Below are effective hole mass, layer spacing and energy above the bulk of 7 sheets that contain sulfur, calculated with LDA using VASP 6.6.1.

```
crystal      form  hole mass (mₑ)  layer spacing (Å)  energy above the bulk (J/m²)
HfSeS    2 layers             0.2              5.848                          0.21
Bi2Te2S  2 layers             0.3              9.715                          0.27
SnSeS    5 layers             0.5              5.809                          0.19
PtS2     3 layers             0.6              4.585                          0.33
MoS2     3 layers             0.8              6.002                          0.21
WSeS     2 layers             1.1              6.211                          0.23
WMoSeS3  2 layers             1.2              6.165                          0.22
```

Sorting by the energy above the bulk does not sort the layer spacing in any clear way. The highest energy above the bulk belongs to PtS2 (0.33 J/m²) and the lowest to SnSeS (0.19 J/m²).